Crystals of space group Cm that contain molybdenum: volume per atom, maximum zone-centre phonon frequency without LO shift, minimum optical phonon frequency and formation energy

The table lists volume per atom, maximum zone-centre phonon frequency without LO shift, minimum optical phonon frequency and formation energy for 11 crystals of space group Cm that contain molybdenum, calculated with SevenNet-0 in SevenNet.

\begin{tabular}{lrrrr}
\hline
crystal & volume per atom (Å³) & max. phonon at Γ, no LO shift (cm⁻¹) & min. optical phonon at Γ (cm⁻¹) & formation energy (eV/atom) \\
\hline
Hf2Ti3MoN6 & 10.43 & 577.8 & 80.67 & -1.525 \\
TiMoCN & 10.94 & 624.1 & 56.79 & -0.553 \\
TaWMoSi6 & 14.05 & 343.6 & 82.17 & -0.460 \\
WMo7N8 & 10.29 & 642.0 & 67.76 & -0.457 \\
W2MoSi5Ge & 13.97 & 344.3 & 70.37 & -0.399 \\
AlMoB3 & 10.31 & 685.4 & 179.42 & -0.274 \\
W2MoSi3Ge3 & 14.54 & 299.8 & 68.01 & -0.254 \\
TaNb3W4Mo4 & 16.74 & 201.4 & 66.39 & -0.169 \\
VMoH & 10.40 & 1361.2 & 115.81 & -0.130 \\
NbW4Mo2 & 16.40 & 185.0 & 47.67 & -0.101 \\
W3Mo2C5 & 10.53 & 621.8 & 84.94 & -0.089 \\
\hline
\end{tabular}

In most cases, the volume per atom decreases as the maximum zone-centre phonon frequency without LO shift increases. One exception is TiMoCN compared with Hf2Ti3MoN6: its maximum zone-centre phonon frequency without LO shift is higher (624.1 cm⁻¹ against 577.8 cm⁻¹), but its volume per atom is larger (10.94 Å³ against 10.43 Å³). Separating the 7 crystals that contain tungsten gives a mean maximum zone-centre phonon frequency without LO shift of 376.8 cm⁻¹ for them and 812.1 cm⁻¹ for the rest. The highest maximum zone-centre phonon frequency without LO shift is found for VMoH and the lowest maximum zone-centre phonon frequency without LO shift for NbW4Mo2, at 1361.2 cm⁻¹ and 185.0 cm⁻¹.